So far I have finished 9 crystals that contain molybdenum. The table shows their formation energy, mean nearest-neighbour distance and net spin moment per atom, all calculated with rVV10 in the unnamed plane-wave code. Some of these crystals exist only on paper, and calculations of this kind cannot show whether each of them can be made.

| crystal | structure | formation energy (eV/atom) | mean nearest-neighbour distance (Å) | net moment per atom (μB) |
|---|---|---|---|---|
| ZrMoSe4 | P2/m | -0.78 | 2.6331 | 0.10 |
| ZrVMo2Se8 | P-3m1 | -0.62 | 2.6072 | 0.09 |
| CoMoTeO6 | P2_12_12 | -1.52 | 1.8772 | 0.33 |
| TiReMo2Te8 | Pmm2 | -0.15 | 2.7594 | 0.02 |
| VMoO5 | P4/n | -2.30 | 1.7401 | 0.14 |
| MoSe2 | Pa-3 | -0.15 | 2.6275 | 0.67 |
| HfMoTe2Se2 | P2/m | -0.57 | 2.7057 | 0.09 |
| VMoCl6 | P-31m | -1.25 | 2.4088 | 0.45 |
| VMoTe3S | P3m1 | -0.35 | 2.6463 | 0.15 |

Broadly, a crystal with a larger mean nearest-neighbour distance also has a higher formation energy in these results. The trend fails for HfMoTe2Se2 and MoSe2. HfMoTe2Se2 leads in mean nearest-neighbour distance, 2.7057 Å to 2.6275 Å, and yet its formation energy of -0.57 eV/atom is lower than the -0.15 eV/atom of MoSe2.